### A survey of lattice parameter a and density in crystals with the bcc structure

What follows is a table of 7 crystals with the bcc structure, each given with its lattice parameter a and density. None of these figures was measured: they come from calculations with r2SCAN, carried out in VASP.

\begin{tabular}{lrr}
\hline
crystal & a (Å) & density (g/cm³) \\
\hline
B & 2.2937 & 2.98 \\
Be & 2.5015 & 1.91 \\
Si & 3.0455 & 3.30 \\
Nb & 3.3025 & 8.57 \\
Ge & 3.3459 & 6.44 \\
In & 3.7611 & 7.17 \\
Sn & 3.7848 & 7.36 \\
\hline
\end{tabular}

There is a general tendency for the lattice parameter a to be larger where the density is higher. The tendency does not hold everywhere. For Nb, the density is 8.57 g/cm³, above the 7.17 g/cm³ of In, but the lattice parameter a of Nb, 3.3025 Å, is smaller than that of In, 3.7611 Å. The highest density in the table belongs to Nb (8.57 g/cm³), the lowest to Be (1.91 g/cm³).